For this table we took 11 silicon-doped crystals and ran MACE-MPA-0 calculations in MACE 0.3.16 to get their substitution energy, change in volume per atom and distance to the site's neighbours.

| crystal | crystal structure | defect | substitution energy (eV) | change in volume (%) | mean distance to neighbours (Å) |
|---|---|---|---|---|---|
| Y2PCl3 | P4/mmm | Si-doped, cell of 24 atoms | 2.09 | 0.876 | 2.8342 |
| Li3P | P6_3/mmc | Si-doped, cell of 24 atoms | 2.36 | 2.609 | 2.6850 |
| GaInSbAs | Pmm2 | Si-doped, cell of 32 atoms | 1.03 | -0.278 | 2.5486 |
| Al2In4Sb3As3 | P3m1 | Si-doped, cell of 36 atoms | 0.86 | -1.532 | 2.5104 |
| ScTaC2 | R-3m | Si-doped, cell of 28 atoms | 2.82 | 3.305 | 2.4611 |
| Sc2AlN3 | P-3m1 | Si-doped, cell of 24 atoms | 1.38 | -1.132 | 2.0372 |
| ScGaIn2O6 | R3 | Si-doped, cell of 40 atoms | -1.63 | -1.398 | 1.8581 |
| Mg2GeSnO6 | R3 | Si-doped, cell of 40 atoms | -2.56 | -1.202 | 1.8545 |
| Al3GaPN3 | P3m1 | Si-doped, cell of 32 atoms | 0.74 | 0.056 | 1.8424 |
| AlGa2In3N6 | Cm | Si-doped, cell of 36 atoms | -1.32 | -1.305 | 1.8089 |
| AlGaIn2N4 | I-4 | Si-doped, cell of 32 atoms | -1.57 | -1.125 | 1.7907 |

On the whole, distance to the site's neighbours and substitution energy moved together here. Where the distance to the site's neighbours was larger, the substitution energy was mostly higher. Take Si-doped Y2PCl3 and Si-doped ScTaC2. Si-doped Y2PCl3 had a larger distance to the site's neighbours (2.8342 Å vs. 2.4611 Å) but a lower substitution energy (2.09 eV vs. 2.82 eV), which went against the trend. The distance to the site's neighbours alone did not settle the substitution energy. Si-doped Mg2GeSnO6 at 1.8545 Å and Si-doped Al3GaPN3 at 1.8424 Å were close in distance to the site's neighbours, yet their substitution energies were -2.56 eV and 0.74 eV. All defects were taken as neutral, with energies referred to atoms exchanged with the pure elements.